## Density of states near the Fermi level, density, band gap and volume per atom for crystals that contain zirconium

This table holds calculated density of states near the Fermi level, density, band gap and volume per atom for 7 crystals that contain zirconium. The calculations used SG4 as implemented in VASP.

```
crystal           DOS within 0.2 eV of the Fermi level (states/eV per atom)  density (g/cm³)  band gap (eV)  volume per atom (Å³)
ZrTa3Si3Ge (Pm)                                                       0.521            10.39           0.00                 15.79
ZrHf3Si3Ge (Pm)                                                       0.272             9.54           0.00                 17.04
ZrTaV2Ge2 (P4mm)                                                      0.428             9.18           0.00                 15.66
Zr3O (R-3c)                                                           0.429             6.88           0.00                 17.49
Zr3N (R-3c)                                                           0.806             6.74           0.00                 17.71
Zr3C (R-3c)                                                           0.874             6.43           0.00                 18.45
ZrTi3Si3Ge (Pm)                                                       0.369             5.24           0.00                 15.51
```

ZrTi3Si3Ge sits at the bottom in volume per atom with 15.51 Å³. Zr3C sits at the top with 18.45 Å³. Where the density of states near the Fermi level is higher, the volume per atom is usually larger too. ZrTaV2Ge2 runs against this: its density of states near the Fermi level is higher than that of ZrHf3Si3Ge (0.428 states/eV per atom against 0.272 states/eV per atom), yet its volume per atom is smaller (15.66 Å³ against 17.04 Å³). Of the listed crystals, 4 contain germanium. Their mean volume per atom is 16.00 Å³, against 17.88 Å³ for the remainder.